### Films with (11-20) faces, mean nearest-neighbour distance, electron affinity and ionisation energy

Below are 6 films with (11-20) faces with their mean nearest-neighbour distance, electron affinity and ionisation energy. I computed every value in SIESTA at the vdW-DF-C09 level.

| crystal | crystal structure | film | mean nearest-neighbour distance (Å) | electron affinity (eV) | ionisation energy (eV) |
|---|---|---|---|---|---|
| Tl2BrCl(11-20) | R-3m | 6.8 Å | 3.151 | 3.38 | 5.15 |
| YTlS2(11-20) | R-3m | 4.0 Å | 2.700 | 2.78 | 5.29 |
| LiGaTe2(11-20) | – | 11 Å, Te at the surface | 2.605 | 4.43 | 5.06 |
| Li5Ga5Te8Se2(11-20) | – | 11 Å, Se at the surface | 2.537 | 4.40 | 5.11 |
| Li5Ga5Te8S2(11-20) | – | 11 Å, S at the surface | 2.484 | 4.32 | 5.09 |
| AlN(11-20) | wurtzite | 9.4 Å | 1.858 | 2.98 | 5.94 |

Of all the crystals here, AlN(11-20) has the highest ionisation energy (5.94 eV) and LiGaTe2(11-20) the lowest ionisation energy (5.06 eV). I see a tendency for crystals with a higher ionisation energy to have a smaller electron affinity, with some exceptions. Li5Ga5Te8Se2(11-20) has a higher ionisation energy than Li5Ga5Te8S2(11-20) (5.11 eV against 5.09 eV), yet its electron affinity is larger (4.40 eV against 4.32 eV).